The table lists the density of states near the Fermi level and maximum atomic spin moment of 8 crystals that contain iron, calculated with LDA in PySCF 2.15.1. Crystal structures come from a prior relaxation with r2SCAN.

| crystal | structure | DOS within 0.2 eV of the Fermi level (states/eV per atom) | max. spin moment of an atom (μB) |
|---|---|---|---|
| Sr2FeSnO6 | Fm-3m | 0.206 | 3.2 |
| Fe2CoPb | F-43m | 0.905 | 2.9 |
| Fe2CoSn | F-43m | 0.809 | 2.8 |
| Fe2CoGe | F-43m | 0.636 | 2.8 |
| Fe2CoSi | F-43m | 0.460 | 2.7 |
| GaFe2Co | F-43m | 0.878 | 2.7 |
| Sr2ZrFeO6 | Fm-3m | 0.360 | 1.7 |
| Sr2HfFeO6 | Fm-3m | 0.374 | 1.7 |

Fe2CoPb has the highest density of states near the Fermi level in the table (0.905 states/eV per atom), and Sr2FeSnO6 has the lowest (0.206 states/eV per atom). No clear trend links maximum atomic spin moment and density of states near the Fermi level across these crystals. The 3 crystals that contain oxygen have a mean density of states near the Fermi level of 0.313 states/eV per atom, the others one of 0.738 states/eV per atom.